## Computed defect formation energy and maximum gap near the Fermi level of selected fluorine interstitials

The table lists the defect formation energy and maximum gap near the Fermi level of 10 fluorine interstitials, as calculated at the PBEsol level with GPAW.

```
crystal,crystal structure,defect,defect formation energy (eV),max. gap near the Fermi level (eV)
CaF2,I4/mmm,"F interstitial, +1.5% biaxial strain in the (001) plane, cell of 25 atoms",6.969,7.0
AlF3,ReO3 type,"F interstitial, cell of 33 atoms",1.669,7.1
ZrHfTiGeO8,I-4,"F interstitial, cell of 25 atoms",1.215,2.8
Rb4TiPtF12,P-3m1,"F interstitial, cell of 37 atoms",0.902,2.6
SrCaF4,R-3m,"F interstitial, cell of 25 atoms",0.801,6.6
Mg2SiGeO6,Cm,"F interstitial, cell of 31 atoms",0.578,2.9
Si,diamond,"F interstitial, cell of 33 atoms",-1.453,0.3
HgTe,P3_221,"F interstitial, +2.25% biaxial strain in the (0001) plane, cell of 25 atoms",-1.539,0.4
MgZn2CdS4,P3m1,"F interstitial, +1.5% biaxial strain in the (0001) plane, cell of 33 atoms",-1.956,1.8
Ca6MnN5,P6_3/mcm,"F interstitial, cell of 25 atoms",-4.157,0.7
```

A larger maximum gap near the Fermi level is, in most cases, accompanied by a higher defect formation energy. A departure from this tendency is seen for the F interstitial in SrCaF4 and the F interstitial in ZrHfTiGeO8. Although the maximum gap near the Fermi level of the F interstitial in SrCaF4 (6.6 eV) is larger than that of the F interstitial in ZrHfTiGeO8 (2.8 eV), its defect formation energy is lower, at 0.801 eV against 1.215 eV.

Only neutral defects are treated here, and the pure elements serve as the reservoir for exchanged atoms in the energies.